We ran PBEsol+U calculations in the unnamed code on 8 crystals of three elements, and the table shows the resulting minimum direct gap and electronic permittivity.

| crystal | minimum direct gap (eV) | electronic relative permittivity |
|---|---|---|
| LiScO2 (P6_3/mmc) | 3.775 | 3.76 |
| LiScO2 (R-3m) | 3.844 | 3.76 |
| CuScO2 (P6_3/mmc) | 3.192 | 5.26 |
| MgZnSe2 (P3m1) | 1.647 | 5.90 |
| ScAuO2 (P6_3/mmc) | 1.896 | 7.70 |
| MgZnO2 (R-3m) | 3.156 | 4.05 |
| ScAuO2 (R-3m) | 1.794 | 7.72 |
| LiCuS (half-Heusler) | 1.610 | 6.36 |

As a rule of thumb for this table, a higher electronic permittivity goes along with a smaller minimum direct gap, though not in every case. The tendency does not hold for ScAuO2 (P6_3/mmc) and MgZnSe2. Although the electronic permittivity of ScAuO2 (P6_3/mmc) is higher (7.70 against 5.90), its minimum direct gap is larger than that of MgZnSe2 (1.896 eV against 1.647 eV). The same happens with ScAuO2 (R-3m) and LiCuS: although the electronic permittivity of ScAuO2 (R-3m) is higher (7.72 compared with 6.36), the minimum direct gap of ScAuO2 (R-3m) is larger, at 1.794 eV against 1.610 eV for LiCuS. Taken as a group, the 3 crystals that contain lithium have a mean electronic permittivity of 4.63, the others one of 6.13.